Calculated mean nearest-neighbour distance and Fermi velocity of crystals of space group R3m

For 8 crystals of space group R3m, the mean nearest-neighbour distance and Fermi velocity were calculated with PBEsol in VASP 6.6.1, and the results are collected in the following table.

```
crystal  mean nearest-neighbour distance (Å)  mean Fermi velocity (×10⁵ m/s)
NbGe2Sb                                 2.63                             3.5
TlAgSe2                                 2.60                             3.3
AlNiAg                                  2.49                             5.2
NbGe2B                                  2.37                             6.6
HgSnAsN                                 2.34                             3.6
NbWSiC                                  2.26                             4.0
CuPS2                                   2.19                             2.7
TaVCN                                   2.10                             4.7
```

The mean nearest-neighbour distance ranges from 2.10 Å for TaVCN to 2.63 Å for NbGe2Sb. No clear relation between the Fermi velocity and the mean nearest-neighbour distance can be discerned in this table.